### Crystals of two elements and their elastic constant C33, elastic constant C11 and Debye temperature

The table below holds 11 crystals of two elements. Its columns give the elastic constant C33, elastic constant C11 and Debye temperature. The values come from calculations with PET-OMat-S+D3(BJ) in UPET.

```
crystal,C33 (GPa),C11 (GPa),elastic Debye temperature (K)
HgTe (wurtzite),70.8,58.9,132.3
Mg3Bi2 (P-3m1),74.7,64.1,175.4
ZnTe (wurtzite),100.3,78.6,207.8
Mg3Sb2 (P-3m1),77.1,76.9,244.7
InP (wurtzite),129.1,107.6,288.9
Mg3As2 (P-3m1),88.3,104.1,337.2
GaF3 (R-3c),128.3,88.3,444.7
Mg3P2 (P-3m1),106.2,123.9,467.8
ZrO2 (P4_2/nmc),286.1,364.7,523.1
AlF3 (R-3c),170.8,106.8,642.7
CO2 (P4_12_12),236.1,353.2,1118.8
```

A higher elastic constant C33 usually means a higher elastic constant C11 in this table. The link is a tendency, not an exact one. Compare AlF3 with Mg3P2. The elastic constant C33 of AlF3 is higher, 170.8 GPa against 106.2 GPa. But the elastic constant C11 of AlF3 is lower, 106.8 GPa against 123.9 GPa. The 4 crystals that contain magnesium have a mean elastic constant C33 of 86.6 GPa. The others have a mean of 160.2 GPa. The range of the elastic constant C33 runs from 70.8 GPa for HgTe to 286.1 GPa for ZrO2. In Mg3P2 106.2 GPa, Mg3As2 88.3 GPa, Mg3Sb2 77.1 GPa, Mg3Bi2 74.7 GPa, one element moves down its group. At each step the elastic constant C33 decreases.